## Crystals that contain tin: density of states near the Fermi level, mean nearest-neighbour distance and density

Below are 11 crystals that contain tin with their density of states near the Fermi level, mean nearest-neighbour distance and density, all calculated with PBEsol using the unnamed code.

| crystal | DOS within 0.2 eV of the Fermi level (states/eV per atom) | mean nearest-neighbour distance (Å) | density (g/cm³) |
|---|---|---|---|
| HoFe2Sn2 (I4/mmm) | 1.682 | 2.6910 | 8.68 |
| HgSnPb2Te4 (P4/mmm) | 0.284 | 3.1404 | 8.25 |
| CuAgSn2 (Pmm2) | 0.368 | 2.7332 | 8.11 |
| SnPb7 (P3m1) | 0.288 | 2.9504 | 8.06 |
| CdSnSbCl (Pmmn) | 0.247 | 3.0017 | 6.19 |
| GeSnAs2 (I-42d) | 0.305 | 2.5548 | 5.91 |
| SrSn2Sb2 (P-3m1) | 0.557 | 3.0565 | 5.82 |
| CdSnSb2 (R3m) | 0.216 | 2.7818 | 5.74 |
| GeSn (R3m) | 0.166 | 2.6037 | 5.51 |
| Ge3Sn (C2/m) | 0.101 | 2.5090 | 5.44 |
| SiSn (C2/c) | 0.271 | 2.4805 | 5.06 |

The highest density of states near the Fermi level belongs to HoFe2Sn2, at 1.682 states/eV per atom, and the lowest density of states near the Fermi level to Ge3Sn, at 0.101 states/eV per atom. Crystals with a higher density mostly have a higher density of states near the Fermi level.

An exception: HgSnPb2Te4 has a higher density than SrSn2Sb2 (8.25 g/cm³ against 5.82 g/cm³), and still its density of states near the Fermi level of 0.284 states/eV per atom is lower than that of SrSn2Sb2, 0.557 states/eV per atom. Compare CdSnSb2 with SiSn as well. The density of CdSnSb2 is higher (5.74 g/cm³ versus 5.06 g/cm³), while its density of states near the Fermi level is lower (0.216 states/eV per atom versus 0.271 states/eV per atom), which is another exception.